The table below lists the formation energy and band gap of 10 crystals of space group C2 that contain tellurium, which I calculated with PBEsol in VASP. I have included the mean atomic mass, but it was not calculated in the same sense as the other columns. It comes from the formula alone. Calculations of this kind leave open whether each of these crystals can be made. A few exist only on paper.

| crystal | formation energy (eV/atom) | band gap (eV) | mean atomic mass (u) |
|---|---|---|---|
| ZnCd2Te3 | -0.38 | 0.790 | 112.17 |
| LiAgP2Te6 | -0.03 | 0.000 | 94.24 |
| Cd2TeSe | -0.46 | 0.443 | 107.85 |
| AlGaCu2Te2Se2 | -0.38 | 0.413 | 79.62 |
| Pb2TeS | -0.42 | 0.261 | 143.51 |
| Tl2Fe2Ni2Te3S | -0.16 | 0.000 | 105.27 |
| AlIn3Cu2Au2Te8 | -0.21 | 0.000 | 119.58 |
| Sn4Pb6Te6SeS3 | -0.38 | 0.000 | 132.94 |
| Cd2CuAg3Ge2Te8 | -0.11 | 0.000 | 111.13 |
| AlGa3Ag4Te8 | -0.24 | 0.419 | 105.53 |

Of the crystals in the table, 3 contain cadmium. Their mean band gap is 0.411 eV, against 0.156 eV for the remaining ones. If I compare two crystals from the table, the one with the higher formation energy more often than not has the smaller band gap. Compare ZnCd2Te3 and Pb2TeS. The formation energy is -0.38 eV/atom for ZnCd2Te3 and -0.42 eV/atom for Pb2TeS, the band gap 0.790 eV and 0.261 eV. Here the crystal with the higher formation energy has the larger band gap, contrary to the trend.